## Computed density and volume per atom for crystals of space group Fmmm

For 12 crystals of space group Fmmm, the table gives the density and volume per atom as calculated with WC in SIESTA. The mean atomic mass is not a result of the calculations but follows from the formula.

| crystal | mean atomic mass (u) | density (g/cm³) | volume per atom (Å³) |
|---|---|---|---|
| AgW2 | 159 | 16.261 | 16.19 |
| NbReB | 97 | 12.976 | 12.37 |
| TaMo4 | 113 | 11.809 | 15.88 |
| TiReB | 82 | 11.692 | 11.59 |
| NbMo4 | 95 | 9.970 | 15.88 |
| TiMo4 | 86 | 9.230 | 15.53 |
| W3Mo2Si10 | 68 | 8.420 | 13.47 |
| Rb2Pt3S4 | 98 | 6.618 | 24.66 |
| YIn3As2Br6 | 89 | 4.873 | 30.18 |
| Rb2Co3S4 | 53 | 4.146 | 21.18 |
| Rb2Ni3S4 | 53 | 4.074 | 21.52 |
| Al | 27 | 2.441 | 18.35 |

The density and the mean atomic mass tend to increase together across the table. An exception is TiReB: its density is higher than that of Rb2Pt3S4 (11.692 g/cm³ against 6.618 g/cm³), yet its mean atomic mass is lower (82 u against 98 u). Rb2Pt3S4 owes its lower density relative to TiReB to the room its atoms take up: 24.66 Å³ per atom, compared with 11.59 Å³. Since density is mass per atom over volume per atom, this outweighs the heavier atoms. For the 3 crystals that contain sulfur, the density averages 4.946 g/cm³. The remaining crystals average 9.741 g/cm³. The density of AgW2, 16.261 g/cm³, is the highest in the table, and that of Al, 2.441 g/cm³, is the lowest.